Debye temperature, longitudinal speed of sound and formation energy of crystals that contain copper

Each row is one of 14 crystals that contain copper. The columns give Debye temperature, longitudinal speed of sound and formation energy. Every value was calculated with PET-OMat-S, using UPET 0.3.1.

| crystal | elastic Debye temperature (K) | longitudinal speed of sound (km/s) | formation energy (eV/atom) |
|---|---|---|---|
| BeCu2SnSe4 (Aem2) | 242.21 | 4.03 | −0.3440 |
| Cu2GeTeS2 (Imm2) | 292.17 | 4.52 | −0.2443 |
| VCu8 (I4/mmm) | 328.38 | 4.80 | 0.0966 |
| In6Ni2CuAg3Au3 (R3) | 164.74 | 3.24 | −0.0665 |
| Co2Ni3Cu3 (P-4m2) | 424.65 | 5.53 | 0.0866 |
| Ni3Cu3Si2 (Pmm2) | 391.14 | 5.64 | −0.2408 |
| AlCoCu (Imma) | 411.46 | 5.65 | −0.0741 |
| Cu4AuPd3 (Pmm2) | 279.81 | 4.31 | −0.1059 |
| Cu3AsSe3S (R3m) | 224.02 | 4.13 | −0.1590 |
| NiCuSnBi (P3m1) | 236.90 | 3.68 | −0.0410 |
| NiCuTeSe (R3m) | 248.61 | 4.02 | −0.0759 |
| InCuAu2 (P4/mmm) | 155.38 | 3.09 | −0.0881 |
| BeCu2GeTe2Se2 (C2) | 260.34 | 4.11 | −0.2531 |
| Sc2CuAg (Heusler) | 273.64 | 4.51 | −0.2555 |

- Knowing the Debye temperature of a crystal here says little about its formation energy.
- The highest formation energy belongs to VCu8, at 0.0966 eV/atom. The lowest belongs to BeCu2SnSe4, at −0.3440 eV/atom.
- Of the crystals listed, 4 contain selenium. On average, their formation energy is −0.2080 eV/atom. For the others it is −0.0933 eV/atom.